**Computed values of volume per atom and formation energy for crystals of space group C2/m**

The table below lists the volume per atom and formation energy of 9 crystals of space group C2/m, all of which I calculated with vdW-DF-cx in SIESTA.

| crystal | volume per atom (Å³) | formation energy (eV/atom) |
|---|---|---|
| YAgW2O8 | 12.6 | -2.46 |
| HfTiN2 | 10.6 | -2.08 |
| Hf4CN3 | 11.8 | -1.93 |
| HfTa3N4 | 11.0 | -1.45 |
| Hf3SnSe8 | 25.1 | -0.99 |
| GaCuBr4 | 24.8 | -0.88 |
| In3Cu5O4 | 15.7 | -0.42 |
| SiGeSn2 | 28.6 | 0.11 |
| HgSe3N | 21.9 | 0.34 |

- Crystals with a larger volume per atom mostly have a higher formation energy as well, though this is a tendency and not a strict rule.
- For YAgW2O8 and HfTa3N4, the relation is reversed. The volume per atom of YAgW2O8 is larger (12.6 Å³ against 11.0 Å³), but its formation energy is lower (-2.46 eV/atom against -1.45 eV/atom).
- Of all the crystals in the table, HgSe3N has the highest formation energy (0.34 eV/atom) and YAgW2O8 the lowest (-2.46 eV/atom).